Calculated mean nearest-neighbour distance and surface energy of films with (101) faces

This table covers 12 films with (101) faces. For each, it gives the mean nearest-neighbour distance and surface energy, calculated with PET-OMat-S in UPET.

```
crystal        crystal structure    film  mean nearest-neighbour distance (Å)  surface energy (J/m²)
YVO4(101)                 I4_1/a  13.7 Å                                 1.83                   0.87
Fe2B(101)                 I4/mcm   8.0 Å                                 2.07                   2.73
Co2NiSi6(101)             I4/mmm  14.8 Å                                 2.30                   1.57
Ga2NiSe4(101)              I-42m   9.8 Å                                 2.37                   0.40
LaRu2P2(101)              I4/mmm  11.3 Å                                 2.48                   1.48
SrFe2As2(101)             I4/mmm   7.4 Å                                 2.51                   0.88
BaNi2As2(101)             I4/mmm   7.7 Å                                 2.51                   0.49
FeSn2(101)                I4/mcm   4.1 Å                                 2.57                   0.69
GdFe2Sb2(101)             I4/mmm   7.5 Å                                 2.57                   0.58
CoSn2(101)                I4/mcm   4.1 Å                                 2.58                   0.72
BaRu2As2(101)             I4/mmm   7.8 Å                                 2.62                   1.11
MoGe2(101)                I4/mmm  12.4 Å                                 2.67                   1.46
```

The mean nearest-neighbour distance ranges from 1.83 Å for YVO4(101) to 2.67 Å for MoGe2(101). Here, knowing the mean nearest-neighbour distance says little about the surface energy.